This section reports change in volume per atom and substitution energy of 21 sulfur-doped crystals, computed with HSE06 in the unnamed plane-wave code.

| crystal | crystal structure | defect | change in volume (%) | substitution energy (eV) |
|---|---|---|---|---|
| Ba2NaTa3O9 | P-3m1 | S-doped, cell of 30 atoms | 2.987 | 3.60 |
| TiC | rock salt | S-doped, cell of 54 atoms | 1.667 | −0.37 |
| NbO | Pm-3m | S-doped, cell of 24 atoms | 4.044 | 4.16 |
| In8As5N3 | I-4m2 | S-doped, cell of 32 atoms | −0.533 | −1.32 |
| Zr3InN2 | P6_3/mmc | S-doped, cell of 36 atoms | 2.171 | 1.33 |
| Ti2N | I4_1/amd | S-doped, cell of 30 atoms | 3.407 | 2.66 |
| MgTi2O5 | Cmcm | S-doped, cell of 48 atoms | 2.513 | 4.79 |
| KNbO3 | P4mm | S-doped, cell of 40 atoms | 4.159 | 4.11 |
| La2BiO2 | I4/mmm | S-doped, cell of 25 atoms | 3.754 | 4.04 |
| InAs | rock salt | S-doped, cell of 32 atoms | −0.367 | −1.34 |
| BaCu4As2 | R-3m | S-doped, cell of 28 atoms | −0.663 | −0.15 |
| BaAl2O4 | P6_322 | S-doped, cell of 42 atoms | 4.523 | 3.21 |
| Ga2In5As5P2 | R3m | S-doped, cell of 42 atoms | 0.694 | 0.25 |
| Ti8C5 | R-3m | S-doped, cell of 26 atoms | 2.669 | 0.35 |
| TiBi2O5 | Cmc2_1 | S-doped, cell of 32 atoms | 3.576 | 2.58 |
| CdSe | rock salt | S-doped, cell of 54 atoms | −0.436 | −0.02 |
| Cu2ZnSnSe4 | I-4 | S-doped, cell of 40 atoms | −0.735 | −0.09 |
| Y4HfN5 | I4/m | S-doped, cell of 30 atoms | 3.077 | 0.81 |
| LaVO4 | P2_1/c | S-doped, cell of 24 atoms | 4.281 | 3.34 |
| Sr5TeSe4 | I4/m | S-doped, cell of 40 atoms | −0.526 | −0.04 |
| BeTe | zinc blende | S-doped, cell of 54 atoms | −1.468 | −0.74 |

The highest substitution energy in the table belongs to S-doped MgTi2O5 (4.79 eV), the lowest to S-doped InAs (−1.34 eV). A larger change in volume per atom mostly goes with a higher substitution energy in this set. S-doped BaAl2O4 and S-doped MgTi2O5 do not follow this tendency. S-doped BaAl2O4 has the larger change in volume per atom (4.523 % against 2.513 %), but its substitution energy (3.21 eV) is lower than that of S-doped MgTi2O5 (4.79 eV). The mean substitution energy is 3.73 eV over the 8 crystals that contain oxygen and 0.10 eV over all other entries.

All defects are treated as neutral, with energies for atoms exchanged with the pure elements.